## Overview of outward shift of the neighbours, maximum gap near the Fermi level and maximum shift of a host atom in bismuth vacancies

The table below lists the outward shift of the neighbours, maximum gap near the Fermi level and maximum shift of a host atom of 10 bismuth vacancies, all calculated with PBE+D3(BJ) in VASP 6.6.1.

| crystal | crystal structure | defect | mean outward shift of neighbours (Å) | max. gap near the Fermi level (eV) | max. shift of a host atom (Å) |
|---|---|---|---|---|---|
| Bi2Te3 | R-3m | Bi vacancy, +1% biaxial strain in the (0001) plane, cell of 34 atoms | −0.04 | 0.49 | 0.141 |
| SnBi2Sb2Te7 | P-3m1 | Bi vacancy, cell of 35 atoms | −0.08 | 0.28 | 0.182 |
| Bi2Te2Se | R3m | Bi vacancy (next to 3 Se and 3 Te), cell of 34 atoms | 0.06 | 0.68 | 0.202 |
| Bi3SbTe6 | R3m | Bi vacancy (site 3 of 3), cell of 29 atoms | −0.05 | 0.46 | 0.214 |
| BiSbTe2 | P3m1 | Bi vacancy (site 2 of 3), cell of 35 atoms | −0.03 | 0.22 | 0.229 |
| Bi3SbTe5Se | Cm | Bi vacancy (site 2 of 3), cell of 29 atoms | −0.06 | 0.37 | 0.280 |
| Bi3SbTe5S | Cm | Bi vacancy (site 3 of 3), cell of 29 atoms | −0.01 | 0.39 | 0.308 |
| Bi2Sb2Te3S3 | Cm | Bi vacancy (next to 4 S and 1 Te), cell of 29 atoms | 0.18 | 0.57 | 0.454 |
| BiI | C2/m | Bi vacancy (5-fold site), cell of 23 atoms | −0.12 | 0.66 | 1.280 |
| BiSeI | Pnma | Bi vacancy, cell of 23 atoms | −0.56 | 0.42 | 1.661 |

The maximum gap near the Fermi level ranges from 0.22 eV for the Bi vacancy in BiSbTe2 up to 0.68 eV for the Bi vacancy in Bi2Te2Se. Set against each other, the outward shift of the neighbours and the maximum gap near the Fermi level of these crystals show no clear connection. Taking only the 6 crystals that contain antimony, the mean maximum gap near the Fermi level is 0.38 eV. For the others it is 0.56 eV.